This entry records ionisation energy and minimum direct gap of 15 films with (001) faces that contain oxygen. The values were calculated with LDA, using GPAW.

```
crystal        crystal structure                     film  ionisation energy (eV)  minimum direct gap (eV)
ZrHfO4(001)               P2_1/c                   10.7 Å                     6.8                     3.51
TiO2(001)               I4_1/amd                    9.5 Å                     6.5                     1.84
Al2O3(001)                  C2/m                   21.7 Å                     6.9                     3.04
ScTaO4(001)                 P2/c                   10.1 Å                     7.0                     3.23
HfO2(001)                 rutile                    4.8 Å                     5.0                     2.47
Na4Br2O(001)              I4/mmm                    7.3 Å                     4.5                     2.21
BaSrSnO4(001)                  –  13 Å, Sr at the surface                     4.9                     2.88
MgSiO3(001)                 Pnma                    9.5 Å                     7.0                     3.63
Si5Se2O8(001)                  –   9 Å, Se at the surface                     6.7                     2.25
Si5S2O8(001)                   –    9 Å, S at the surface                     7.2                     2.81
Ta2O5(001)                  C2/m                   10.3 Å                     6.6                     2.18
BaCO3(001)                  Pnma                   17.8 Å                     4.4                     3.69
AlGaO3(001)                 C2/m                   11.0 Å                     7.2                     1.65
MgO(001)               rock salt                   10.4 Å                     5.5                     3.78
SiO2(001)                      –    9 Å, O at the surface                     8.1                     3.72
```

In ionisation energy, the table spanned 4.4 eV (BaCO3(001)) to 8.1 eV (SiO2(001)). The data gave no sign of a clear link between minimum direct gap and ionisation energy. The minimum direct gap was almost equal for BaCO3(001) and SiO2(001), at 3.69 eV and 3.72 eV, while the ionisation energy differed clearly, at 4.4 eV and 8.1 eV. Crystals that contain silicon, 4 in all, averaged 7.2 eV in ionisation energy, against 5.9 eV for the remaining ones.